**Crystals of space group I-42m: degree of spin polarisation near the Fermi level, volume per atom, density and density of states near the Fermi level**

Here we collect 8 crystals of space group I-42m together with their degree of spin polarisation near the Fermi level, volume per atom, density and density of states near the Fermi level. Every value was calculated with PBEsol, using GPAW.

```
crystal     degree of spin polarisation (%)  volume per atom (Å³)  density (g/cm³)  DOS within 0.2 eV of the Fermi level (states/eV per atom)
MnCu2PbS4                             73.63                 20.15              5.3                                                        0.3
CoAg2SnS4                             56.76                 21.50              5.0                                                        0.4
CoCu2SnSe4                            38.28                 21.88              5.9                                                        0.5
MnAu2SnS4                             20.66                 22.36              6.5                                                        0.2
ZrTl2NiTe4                            16.78                 28.54              7.8                                                        0.9
Tl2NiSnTe4                            15.12                 28.14              8.1                                                        0.8
BaCaRu2O6                             12.56                 12.00              6.6                                                        0.6
BaRu2PbO6                              5.66                 12.37              8.6                                                        0.5
```

Of all the crystals in the table, MnCu2PbS4 has the highest degree of spin polarisation near the Fermi level, 73.63 %, and BaRu2PbO6 the lowest, 5.66 %. The density and the degree of spin polarisation near the Fermi level tend to move in opposite directions: crystals with a higher density usually have a lower degree of spin polarisation near the Fermi level. One exception: MnCu2PbS4 has a higher density than CoAg2SnS4 (5.3 g/cm³ against 5.0 g/cm³), while its degree of spin polarisation near the Fermi level is higher (73.63 % against 56.76 %). Of the crystals in the table, 3 contain sulfur. Their mean degree of spin polarisation near the Fermi level is 50.35 %, while that of the others is 17.68 %. Keep in mind that such calculations cannot show whether every one of these crystals can be made, and some are known only on paper.